We calculate the maximum atomic spin moment, formation energy and lattice parameter c of 12 crystals of space group P-6 that contain arsenic with PBE, using VASP, and collect the values in the table below. Unlike the other values, the mean atomic mass follows from the formula and requires no calculation.

```
crystal       max. spin moment of an atom (μB)  formation energy (eV/atom)  c (Å)  mean atomic mass (u)
Fe6As2P                                    2.3                      −0.198  3.537                 57.32
Zr2Co12As7                                 1.0                      −0.412  3.686                 67.34
Zr2Mn3Fe9As7                               2.1                      −0.300  3.716                 65.44
Li5Co9As7                                  0.0                      −0.388  3.722                 51.88
Y2Co12As7                                  1.0                      −0.464  3.728                 67.12
Li5Ni9As7                                  0.0                      −0.479  3.804                 51.78
La2Co12As7                                 1.1                      −0.431  3.819                 71.88
Ca2Ni12As7                                 0.0                      −0.470  3.828                 62.33
Y2Co3Cu9As7                                0.0                      −0.226  3.852                 69.09
La2V3Ni9As7                                0.0                      −0.631  3.897                 70.64
La2Ni12As7                                 0.0                      −0.532  3.934                 71.74
La2Ni3Cu9As7                               0.0                      −0.300  4.038                 73.82
```

The lattice parameter c ranges from 3.537 Å for Fe6As2P to 4.038 Å for La2Ni3Cu9As7. The table shows a general tendency for the lattice parameter c to decrease as the maximum atomic spin moment increases, although not in every case. The tendency does not hold for La2Co12As7 and Li5Co9As7. With 1.1 μB against 0.0 μB, La2Co12As7 has the larger maximum atomic spin moment, yet its lattice parameter c is larger: 3.819 Å against 3.722 Å. Splitting the table, we find a mean lattice parameter c of 3.922 Å for the 4 crystals that contain lanthanum and of 3.734 Å for the rest.